Band gap, Debye temperature, elastic constant C12 and longitudinal speed of sound for crystals that contain fluorine

This table collects 8 crystals that contain fluorine together with their band gap, Debye temperature, elastic constant C12 and longitudinal speed of sound. The values come from calculations with PW91, run in SIESTA. One thing to know about PW91: its band gaps are usually too small compared with measurements.

```json
[
  {"crystal": "ScH2F", "structure": "P4/mmm", "band gap (eV)": 2.22, "elastic Debye temperature (K)": 525, "C12 (GPa)": 3.98, "longitudinal speed of sound (km/s)": 7.245},
  {"crystal": "InH2F", "structure": "P4/mmm", "band gap (eV)": 0.00, "elastic Debye temperature (K)": 358, "C12 (GPa)": 11.04, "longitudinal speed of sound (km/s)": 4.984},
  {"crystal": "GaH2F", "structure": "P4/mmm", "band gap (eV)": 0.00, "elastic Debye temperature (K)": 508, "C12 (GPa)": 11.19, "longitudinal speed of sound (km/s)": 6.042},
  {"crystal": "KF", "structure": "rock salt", "band gap (eV)": 6.05, "elastic Debye temperature (K)": 331, "C12 (GPa)": 13.24, "longitudinal speed of sound (km/s)": 4.685},
  {"crystal": "CsF", "structure": "rock salt", "band gap (eV)": 5.39, "elastic Debye temperature (K)": 174, "C12 (GPa)": 14.92, "longitudinal speed of sound (km/s)": 2.978},
  {"crystal": "RbF", "structure": "rock salt", "band gap (eV)": 5.61, "elastic Debye temperature (K)": 251, "C12 (GPa)": 15.19, "longitudinal speed of sound (km/s)": 3.816},
  {"crystal": "Cs2NaInF6", "structure": "Fm-3m", "band gap (eV)": 5.17, "elastic Debye temperature (K)": 265, "C12 (GPa)": 24.89, "longitudinal speed of sound (km/s)": 3.755},
  {"crystal": "LiZnAlF6", "structure": "P312", "band gap (eV)": 5.82, "elastic Debye temperature (K)": 503, "C12 (GPa)": 56.21, "longitudinal speed of sound (km/s)": 6.113}
]
```

- The Debye temperature runs from 174 K for CsF up to 525 K for ScH2F.
- There is a tendency here: a higher Debye temperature usually goes along with a higher longitudinal speed of sound.
- GaH2F and LiZnAlF6 go against this. With 508 K, GaH2F has the higher Debye temperature (for LiZnAlF6 it is 503 K), but the longitudinal speed of sound of GaH2F, 6.042 km/s, is lower than that of LiZnAlF6, 6.113 km/s.
- If you take only the 3 crystals that contain hydrogen, their Debye temperature averages 464 K, compared with 305 K for the rest.
- Look at the series KF 331 K, RbF 251 K, CsF 174 K. Only one element is swapped, each time for the next one down its group, and the Debye temperature goes down every time.